**Effective hole mass and minimum direct gap across crystals that contain magnesium**

The table below lists the effective hole mass and minimum direct gap of 13 crystals that contain magnesium, all calculated with PBEsol in CP2K. Before these calculations, the structures had been relaxed with a different method, PBE.

| crystal | structure | hole mass (mₑ) | minimum direct gap (eV) |
|---|---|---|---|
| MgZn2HgTe4 | Cm | 0.119 | 0.4 |
| MgZn3Cd2O6 | R3 | 0.323 | 0.5 |
| MgMn2Se3 | Cmcm | 0.305 | 0.7 |
| Mg2HfTiO6 | P4/mmm | 1.607 | 1.1 |
| MgZnSn2O6 | R3 | 2.109 | 1.8 |
| MgZn4S5 | I-4m2 | 0.401 | 2.0 |
| Mg2TiSiO6 | R3 | 1.645 | 3.4 |
| MgHfTa2O8 | C2 | 2.545 | 3.9 |
| MgZnSi2O6 | R3 | 2.417 | 4.3 |
| Mg2SiGeO6 | R3 | 2.112 | 4.4 |
| SrLi8MgB4O12 | P2/m | 5.425 | 4.5 |
| BaMgC2O6 | R-3c | 4.606 | 4.5 |
| MgSiO3 | R3c | 1.733 | 4.8 |

Minimum direct gap and effective hole mass broadly move in the same direction in this set: a larger minimum direct gap tends to come with a larger effective hole mass. MgSiO3 and MgHfTa2O8 go against the trend. The minimum direct gap is larger for MgSiO3 (4.8 eV versus 3.9 eV), but the effective hole mass of MgSiO3 (1.733 mₑ) is smaller than that of MgHfTa2O8 (2.545 mₑ).

The effective hole mass ranges from 0.119 mₑ for MgZn2HgTe4 up to 5.425 mₑ for SrLi8MgB4O12. If you take the 10 entries that contain oxygen, their effective hole mass averages 2.452 mₑ. For the others the average is 0.275 mₑ.